Listed below are 9 crystals of space group Pm and their electronic permittivity, static permittivity, band gap and mean nearest-neighbour distance, each computed in the unnamed code with r2SCAN+D3(BJ).

| crystal | electronic relative permittivity | static relative permittivity | band gap (eV) | mean nearest-neighbour distance (Å) |
|---|---|---|---|---|
| Au2C2SN2O | 4.48 | 5 | 1.903 | 1.447 |
| Na2C2SN2O | 2.48 | 7 | 4.366 | 1.536 |
| ScBr2Cl | 3.53 | 7 | 2.781 | 2.614 |
| Mg3CdTe4 | 5.46 | 8 | 2.447 | 2.786 |
| Si3CN4 | 5.18 | 8 | 1.260 | 1.631 |
| Mg2ZnCdTe4 | 6.09 | 9 | 2.074 | 2.716 |
| LaBr2Cl | 4.01 | 9 | 3.753 | 3.023 |
| LaScBr4Cl2 | 3.93 | 10 | 2.668 | 2.803 |
| Zn3CdTe4 | 7.59 | 10 | 1.566 | 2.651 |

A broad positive relation between static permittivity and mean nearest-neighbour distance is observed: a higher static permittivity mostly goes with a larger mean nearest-neighbour distance. A counterexample is Zn3CdTe4, whose static permittivity (10) is higher than that of Mg3CdTe4 (8) but whose mean nearest-neighbour distance (2.651 Å) is smaller than the value for Mg3CdTe4 (2.786 Å). The mean nearest-neighbour distances range from 1.447 Å for Au2C2SN2O to 3.023 Å for LaBr2Cl.